Worked example: volume per atom and maximum atomic spin moment of crystals that contain iron

We start from a table of 8 crystals that contain iron. For each one it gives the volume per atom and maximum atomic spin moment, as calculated with PBEsol in VASP.

| crystal | structure | volume per atom (Å³) | max. spin moment of an atom (μB) |
|---|---|---|---|
| Fe3Co4Ni | Amm2 | 10.691 | 2.442 |
| Fe3Ni2 | Immm | 10.919 | 2.554 |
| FeNi | P2/m | 10.789 | 2.568 |
| FeCo3 | Fm-3m | 10.725 | 2.572 |
| Al2FeCo4W | R-3m | 11.807 | 2.781 |
| TaFeSe2O2 | Cmmm | 15.667 | 2.783 |
| Fe3Ni2Rh | P3m1 | 11.585 | 2.801 |
| CaFeSi2O6 | C2/c | 11.050 | 3.588 |

As a rule, the volume per atom and the maximum atomic spin moment rise together here, although the rule need not hold for every pair. A case that runs against it is Fe3Ni2, whose volume per atom of 10.919 Å³ exceeds the 10.725 Å³ of FeCo3, while its maximum atomic spin moment of 2.554 μB is smaller than the value for FeCo3, 2.572 μB. Looking down the maximum atomic spin moment column, the largest value belongs to CaFeSi2O6 (3.588 μB) and the smallest to Fe3Co4Ni (2.442 μB). Fe3Ni2 and CaFeSi2O6 have nearly the same volume per atom (10.919 Å³ and 11.050 Å³), but clearly different maximum atomic spin moments (2.554 μB and 3.588 μB). Splitting the table helps: the 4 crystals that contain nickel average 2.591 μB in maximum atomic spin moment, while the others average 2.931 μB.